Tabulated are calculated maximum atomic spin moments (HSE06, VASP) for 11 crystals of space group C2/m. All crystal structures had been relaxed with rev-vdW-DF2 prior to these calculations. Mean atomic masses derive from the chemical formulas, not from the calculations.

\begin{tabular}{lrr}
\hline
crystal & max. spin moment of an atom (μB) & mean atomic mass (u) \\
\hline
Mn2P2CO2 & 4.00 & 30.83 \\
CoCl2 & 2.67 & 43.28 \\
MnCdCl4 & 4.58 & 51.52 \\
MnBiO3 & 3.10 & 62.38 \\
CrPSe3 & 3.18 & 63.98 \\
CrPSe4 & 3.17 & 66.48 \\
ScMnSe3 & 4.07 & 67.36 \\
MnBiS3 & 3.42 & 72.02 \\
CrAsSe3 & 3.06 & 72.77 \\
MnAsSe3 & 3.62 & 73.35 \\
MnSbTe3 & 3.86 & 111.90 \\
\hline
\end{tabular}

The maximum atomic spin moment is largest for MnCdCl4, at 4.58 μB, and smallest for CoCl2, at 2.67 μB. The maximum atomic spin moment appears unrelated to the mean atomic mass within this set. Despite similar mean atomic masses, 66.48 u and 67.36 u, the maximum atomic spin moment of CrPSe4 (3.17 μB) differs clearly from that of ScMnSe3 (4.07 μB).